The table lists formation energy, volume per atom and density for 10 crystals of space group P2/m, calculated with r2SCAN in GPAW 26.7.0. Some of these crystals exist only on paper. The calculations do not show whether each can be made.

| crystal | formation energy (eV/atom) | volume per atom (Å³) | density (g/cm³) |
|---|---|---|---|
| Ti4Si3Ge | -0.5111 | 14.861 | 4.9 |
| Al5Cd3 | 0.1825 | 18.776 | 5.2 |
| Y6ScInN8 | -1.7280 | 13.952 | 6.0 |
| Al3Cu2Ag | -0.0780 | 14.341 | 6.1 |
| LiGa2Ag | -0.1520 | 16.093 | 6.6 |
| Al2RhRu | -0.9755 | 13.315 | 8.0 |
| NbW3Si8 | -0.3341 | 13.740 | 8.8 |
| InAgAu2Sn4 | -0.0136 | 24.430 | 9.3 |
| CoNiAu2Sn4 | -0.1240 | 19.448 | 10.5 |
| Hf2VC3 | -0.8181 | 11.410 | 10.8 |

Crystals with a larger volume per atom mostly have a higher formation energy as well. Y6ScInN8 and Hf2VC3 depart from this. The volume per atom of Y6ScInN8 is larger (13.952 Å³ against 11.410 Å³), but its formation energy is lower (-1.7280 eV/atom against -0.8181 eV/atom). Likewise, LiGa2Ag has a larger volume per atom than Al3Cu2Ag (16.093 Å³ against 14.341 Å³) and still a lower formation energy (-0.1520 eV/atom against -0.0780 eV/atom). The volume per atom of InAgAu2Sn4, 24.430 Å³, is the largest in the table. That of Hf2VC3, 11.410 Å³, is the smallest. Similar volume per atom, different formation energy: Y6ScInN8 (13.952 Å³, -1.7280 eV/atom) and NbW3Si8 (13.740 Å³, -0.3341 eV/atom).